Calculations with r2SCAN in VASP provided the maximum atomic spin moment, change in volume per atom and maximum gap near the Fermi level of 8 point defects in crystals that contain tin, which are listed in the table below.

| crystal | crystal structure | defect | max. spin moment of an atom (μB) | change in volume (%) | max. gap near the Fermi level (eV) |
|---|---|---|---|---|---|
| Mg4SiSnO8 | F-43m | 12.5% P | 0.4 | 12.100 | 0.4 |
| ZrSn3S8 | R-3m | P-doped, cell of 24 atoms | 0.3 | 1.300 | 0.4 |
| Cs2SnSe3 | C2/m | 25% Sr | 0.2 | -7.102 | 0.7 |
| Sn2SeO3 | R-3m | P-doped, cell of 24 atoms | 0.3 | 0.490 | 0.9 |
| BaSnO3 | cubic perovskite | 12.5% Au | 0.5 | -0.319 | 0.9 |
| GeSn3O8 | Immm | N-doped, cell of 24 atoms | 0.6 | 0.926 | 1.6 |
| Ba2ZrSnO6 | P4/mmm | 8.33% N | 0.6 | 1.048 | 2.8 |
| Mg2SiSnO6 | R3 | B-doped, cell of 40 atoms | 0.2 | 1.284 | 3.7 |

Within this set, the maximum gap near the Fermi level does not follow the maximum atomic spin moment in any clear way.